The following table collects calculated density, formation energy, lattice parameter a and density of states near the Fermi level for 7 crystals of space group F-43m that contain palladium. We obtain them with LDA in GPAW.

```
crystal   density (g/cm³)  formation energy (eV/atom)  a (Å)  DOS within 0.2 eV of the Fermi level (states/eV per atom)
InAgAuPd             13.2                      -0.258  6.418                                                      0.315
MgAgPdSn              8.8                      -0.426  6.467                                                      0.252
MgCuPdSn              8.4                      -0.406  6.290                                                      0.240
LiMgPdSn              6.6                      -0.642  6.353                                                      0.260
Li2InPd               6.5                      -0.533  6.230                                                      0.361
Li2GaPd               6.0                      -0.570  5.947                                                      0.350
Li2AlPd               4.6                      -0.547  5.975                                                      0.361
```

When we move to crystals whose density is higher, the lattice parameter a mostly becomes larger too. The tendency does not hold for InAgAuPd and MgAgPdSn. Although InAgAuPd has a higher density (13.2 g/cm³ against 8.8 g/cm³), its lattice parameter a is smaller than that of MgAgPdSn (6.418 Å against 6.467 Å). Of all entries, MgAgPdSn has the largest lattice parameter a, at 6.467 Å, and Li2GaPd the smallest lattice parameter a, at 5.947 Å. If we average over the 4 crystals that contain lithium, we obtain a lattice parameter a of 6.126 Å. The remaining crystals give 6.392 Å. Steps down the group sometimes raise and sometimes lower the lattice parameter a, as the series Li2AlPd 5.975 Å, Li2GaPd 5.947 Å, Li2InPd 6.230 Å shows.